# Computed mean nearest-neighbour distance and density of states near the Fermi level of crystals with the Heusler structure

The table lists mean nearest-neighbour distance and density of states near the Fermi level for 10 crystals with the Heusler structure, calculated at the PBEsol level with Quantum ESPRESSO 7.5.

\begin{tabular}{lrr}
\hline
crystal & mean nearest-neighbour distance (Å) & DOS within 0.2 eV of the Fermi level (states/eV per atom) \\
\hline
Li2LaIn & 3.0448 & 0.274 \\
Zn2CdAg & 2.7511 & 0.179 \\
ZrInCu2 & 2.7438 & 0.328 \\
HfInCu2 & 2.7297 & 0.316 \\
NbAgRu2 & 2.6961 & 1.220 \\
ScInNi2 & 2.6758 & 0.603 \\
TiInCu2 & 2.6641 & 0.476 \\
V2MnSi & 2.4986 & 1.361 \\
Ni2OsSi & 2.4750 & 1.052 \\
ZnCo2Ge & 2.4459 & 0.650 \\
\hline
\end{tabular}

Crystals with a higher density of states near the Fermi level mostly have a smaller mean nearest-neighbour distance, though not without exception. The tendency does not hold for NbAgRu2 and TiInCu2. With a higher density of states near the Fermi level (1.220 states/eV per atom against 0.476 states/eV per atom), NbAgRu2 still has a larger mean nearest-neighbour distance (2.6961 Å against 2.6641 Å). V2MnSi is also an exception: its density of states near the Fermi level of 1.361 states/eV per atom is higher than the 0.650 states/eV per atom of ZnCo2Ge, yet its mean nearest-neighbour distance of 2.4986 Å is larger than that of ZnCo2Ge (2.4459 Å). Li2LaIn has the largest mean nearest-neighbour distance in the table (3.0448 Å), and ZnCo2Ge has the smallest mean nearest-neighbour distance (2.4459 Å).